The following table gives calculated values of the band gap, volume per atom and formation energy for 18 crystals that contain oxygen. All calculations were carried out with r2SCAN+D3(BJ)-ATM in the unnamed plane-wave code.

| crystal | structure | band gap (eV) | volume per atom (Å³) | formation energy (eV/atom) |
|---|---|---|---|---|
| GaInO3 | R32 | 2.4 | 11.084 | -1.939 |
| LaLuGa2O6 | R32 | 4.6 | 11.223 | -2.945 |
| Lu2Ti2O7 | Fd-3m | 3.1 | 11.293 | -3.643 |
| ZrO2 | Pca2_1 | 4.4 | 11.326 | -3.764 |
| Sc2TaNbO8 | Cmmm | 2.7 | 11.809 | -3.393 |
| YTaO4 | C2/c | 4.7 | 12.182 | -3.593 |
| MgTiO3 | P4mm | 3.4 | 12.262 | -3.006 |
| TiSnO4 | I-4m2 | 2.8 | 12.550 | -2.544 |
| Ba2TaAlO6 | P4/mmm | 1.3 | 12.781 | -3.288 |
| Zr4C3O | R-3m | 0.0 | 12.827 | -1.562 |
| MgZn3Cd2O6 | P31m | 1.1 | 13.072 | -1.671 |
| K2La2Zr3SnO12 | I4mm | 3.7 | 13.837 | -3.252 |
| ZrHfO4 | P2/c | 4.7 | 14.123 | -3.749 |
| Y2O3 | R-3c | 5.1 | 14.468 | -3.875 |
| LiBiTeO6 | Imma | 0.8 | 15.310 | -1.109 |
| KNbO3 | C2/m | 3.9 | 15.664 | -2.689 |
| La2O3 | P-3m1 | 4.2 | 16.303 | -3.723 |
| CdBiBrO2 | P2_1/m | 3.1 | 19.910 | -1.355 |

Among the crystals of the table, Y2O3 had the largest band gap, at 5.1 eV, and Zr4C3O the smallest, at 0.0 eV. Where the band gap was larger, the formation energy was mostly lower. This did not hold for LaLuGa2O6 and Lu2Ti2O7. The band gap of LaLuGa2O6 was larger (4.6 eV against 3.1 eV), while its formation energy was higher (-2.945 eV/atom against -3.643 eV/atom). A further exception was KNbO3. Its band gap (3.9 eV) was larger than that of Sc2TaNbO8 (2.7 eV), yet its formation energy (-2.689 eV/atom) was higher than the -3.393 eV/atom found for Sc2TaNbO8.